**Results for crystals that contain bismuth: band gap, maximum atomic spin moment, formation energy and volume per atom**

For 9 crystals that contain bismuth we calculated band gap, maximum atomic spin moment, formation energy and volume per atom with rev-vdW-DF2, using VASP 6.6.1, and collected the results in the table.

```
crystal            structure  band gap (eV)  max. spin moment of an atom (μB)  formation energy (eV/atom)  volume per atom (Å³)
MnBiO3                  C2/m           0.00                             2.525                       -1.49                  14.3
FeBiSO2                 Pmm2           0.00                             2.752                       -0.77                  15.2
MnBiTe3                 C2/m           0.00                             2.919                       -0.09                  29.9
FeBiSbTe4                R3m           0.00                             3.041                        0.00                  29.8
FeBi2Se4                R-3m           0.00                             3.274                       -0.22                  25.6
MnBiO3      cubic perovskite           0.00                             3.377                       -1.50                  11.6
AlFeBi2O6               Pmm2           0.53                             3.898                       -1.81                  12.8
MnGeBi2Te5              P3m1           0.45                             4.150                       -0.13                  30.5
MnBi2S4                 R-3m           0.79                             4.267                       -0.48                  23.4
```

Of all entries, FeBiSbTe4 has the highest formation energy (0.00 eV/atom) and AlFeBi2O6 the lowest formation energy (-1.81 eV/atom). In most pairs, the crystal with the higher formation energy also has the larger volume per atom. FeBiSbTe4 and MnGeBi2Te5 go against this. The formation energy is 0.00 eV/atom for FeBiSbTe4 and -0.13 eV/atom for MnGeBi2Te5, while the volume per atom is 29.8 Å³ for FeBiSbTe4 and 30.5 Å³ for MnGeBi2Te5, so FeBiSbTe4 has the smaller volume per atom despite its higher formation energy. Averaged over the 4 crystals that contain oxygen, the formation energy is -1.39 eV/atom, against -0.18 eV/atom for the rest. Keep in mind that these calculations say nothing about whether every crystal here can actually be made. Some exist only on paper.